For 9 crystals that contain tin, the table gives the maximum zone-centre phonon frequency without LO shift and Young's modulus as MACE-MPA-0+D3(BJ) calculations in MACE 0.3.16 yield them. Unlike the other columns, the mean atomic mass needs no calculation, since the formula fixes it.

```
crystal            max. phonon at Γ, no LO shift (cm⁻¹)  Young's modulus (GPa)  mean atomic mass (u)
ZrTiSn2S8 (P2)                                   329.74                  59.13                    53
BeSnS2 (Cm)                                      487.45                  52.14                    48
LiInSn2O6 (Pmm2)                                 696.51                  68.27                    46
SrTi2SnO6 (Fm-3m)                                822.22                 260.37                    40
SnSiO4 (Cmmm)                                    836.29                 336.03                    35
SnSiO4 (C2)                                     1111.25                  38.66                    35
Si4SnC5 (R3m)                                    853.25                 316.19                    29
Si4SnC5 (P3m1)                                   847.27                 308.29                    29
Si7SnC8 (Cm)                                     861.31                 349.60                    26
```

The Young's modulus and the mean atomic mass mostly move in opposite directions in this table. One exception involves LiInSn2O6 and SnSiO4 (C2). Although LiInSn2O6 has the higher Young's modulus, with 68.27 GPa against 38.66 GPa, its mean atomic mass of 46 u is higher than that of SnSiO4 (C2), 35 u.

We also find the reverse behaviour for SnSiO4 (Cmmm) and Si4SnC5 (P3m1): the Young's modulus of SnSiO4 (Cmmm) (336.03 GPa) is higher than that of Si4SnC5 (P3m1) (308.29 GPa), but the mean atomic mass of SnSiO4 (Cmmm) (35 u) is higher than that of Si4SnC5 (P3m1) (29 u). The Young's modulus ranges from 38.66 GPa for SnSiO4 (C2) to 349.60 GPa for Si7SnC8. Averaged over the 3 crystals that contain carbon, the Young's modulus comes to 324.69 GPa, compared with 135.77 GPa for the rest.